Mean nearest-neighbour distance and surface energy, films with (100) faces

Calculated with MACE-MPA-0 in MACE 0.3.16: mean nearest-neighbour distance and surface energy for 15 films with (100) faces.

```
crystal         crystal structure    film  mean nearest-neighbour distance (Å)  surface energy (J/m²)
FeNiB2(100)                Pmn2_1   6.1 Å                                1.916                    2.5
W2MoSi6(100)                 C2/m   3.9 Å                                2.491                    2.1
MgSiN2(100)                Pna2_1   7.9 Å                                1.781                    2.0
Zr2Pd(100)                 I4/mmm   6.6 Å                                2.847                    1.8
TiAl2(100)                   Cmmm   3.9 Å                                2.752                    1.7
SnO2(100)                    Pbcn   7.2 Å                                2.027                    1.6
ZnGeN2(100)                Pna2_1   5.5 Å                                1.839                    1.4
LuCoCuP2(100)               I-4m2   3.8 Å                                2.298                    1.3
Sr2CoReO6(100)               I4/m  11.2 Å                                2.007                    0.9
Si3Ge2C(100)                I-4m2   5.4 Å                                2.146                    0.9
SrNiCuAs2(100)              I-4m2   6.2 Å                                2.524                    0.8
BaCuRuAs2(100)              I-4m2   8.3 Å                                2.569                    0.6
Al2GaAs3(100)               I-4m2  10.1 Å                                2.455                    0.6
In5BiSb4(100)                Imm2   7.0 Å                                2.847                    0.4
SnSiO4(100)                  P2_1   9.3 Å                                1.698                    0.3
```

In this set, surface energy does not follow mean nearest-neighbour distance in any clear way. FeNiB2(100) has the highest surface energy at 2.5 J/m². SnSiO4(100) has the lowest surface energy at 0.3 J/m². For the 3 crystals that contain arsenic, mean surface energy is 0.7 J/m². For all others it is 1.4 J/m².